Below are r2SCAN+D3(BJ) values of mean nearest-neighbour distance, minimum direct gap and layer spacing for 11 sheets that contain gallium, all calculated with VASP.

<table>
<tr><th>crystal</th><th>form</th><th>mean nearest-neighbour distance (Å)</th><th>minimum direct gap (eV)</th><th>layer spacing (Å)</th></tr>
<tr><td>GaIn5Te3Se3</td><td>2 layers</td><td>2.637</td><td>1.425</td><td>8.6983</td></tr>
<tr><td>GaInSeS</td><td>parallel, Se over a hollow</td><td>2.491</td><td>1.708</td><td>8.1328</td></tr>
<tr><td>GaIn3Se2S2</td><td>2 layers</td><td>2.492</td><td>1.633</td><td>8.2483</td></tr>
<tr><td>GaInSe2</td><td>turned 180°, Se over a hollow</td><td>2.556</td><td>1.511</td><td>8.3057</td></tr>
<tr><td>Ga2In2SeS3</td><td>2 layers</td><td>2.387</td><td>1.974</td><td>8.0892</td></tr>
<tr><td>Ga2TeS</td><td>2 layers</td><td>2.462</td><td>0.816</td><td>8.0827</td></tr>
<tr><td>Ga2In2Se3S</td><td>2 layers</td><td>2.509</td><td>1.628</td><td>8.2008</td></tr>
<tr><td>Ga5InSe6</td><td>2 layers</td><td>2.463</td><td>1.917</td><td>8.1308</td></tr>
<tr><td>Ga4SeS3</td><td>2 layers</td><td>2.347</td><td>2.394</td><td>7.8710</td></tr>
<tr><td>Ga4In2Se3S3</td><td>2 layers</td><td>2.407</td><td>1.976</td><td>8.1170</td></tr>
<tr><td>Ga2In4TeSe5</td><td>2 layers</td><td>2.583</td><td>1.365</td><td>8.4292</td></tr>
</table>

- In most cases, the larger the minimum direct gap, the smaller the mean nearest-neighbour distance.
- Ga2In2Se3S runs against this trend: its minimum direct gap is larger than that of Ga2TeS (1.628 eV against 0.816 eV), yet its mean nearest-neighbour distance is larger (2.509 Å against 2.462 Å).
- The 3 crystals that contain tellurium have a mean minimum direct gap of 1.202 eV, the others one of 1.843 eV.
- Values of minimum direct gap range from 0.816 eV for Ga2TeS to 2.394 eV for Ga4SeS3.